The table below lists the mean nearest-neighbour distance and formation energy of 10 crystals that contain cadmium, calculated with PBEsol in VASP 6.6.1. The mean atomic mass listed in the table follows from the composition and requires no calculation.

| crystal | mean atomic mass (u) | mean nearest-neighbour distance (Å) | formation energy (eV/atom) |
|---|---|---|---|
| Cd2TeSe (P6_3mc) | 107.85 | 2.68 | -0.45 |
| CdPb2 (I4/mmm) | 175.60 | 3.23 | 0.03 |
| Mg2Cd3Te5 (Imm2) | 102.38 | 2.79 | -0.55 |
| MgZn2CdS4 (R3m) | 49.46 | 2.36 | -0.89 |
| AlCd2AgO4 (P2/m) | 52.96 | 2.10 | -1.34 |
| TaVCdO6 (P-1) | 48.92 | 1.84 | -2.34 |
| MnCdBi2 (P4/nmm) | 146.33 | 3.00 | 0.26 |
| CdPt3O6 (Cmmm) | 79.36 | 2.03 | -0.77 |
| Cd2Hg2TeSe3 (P3m1) | 123.81 | 2.67 | -0.34 |
| Zn3Cd2S5 (R3m) | 58.13 | 2.36 | -0.71 |

The mean nearest-neighbour distance ranges from 1.84 Å for TaVCdO6 to 3.23 Å for CdPb2. The mean nearest-neighbour distance tends to be larger where the formation energy is higher, although the trend is not strict. Not all crystals follow this pattern. The formation energy is higher for Cd2Hg2TeSe3 (-0.34 eV/atom) than for Mg2Cd3Te5 (-0.55 eV/atom), whereas the mean nearest-neighbour distance of Cd2Hg2TeSe3 (2.67 Å) is smaller than that of Mg2Cd3Te5 (2.79 Å).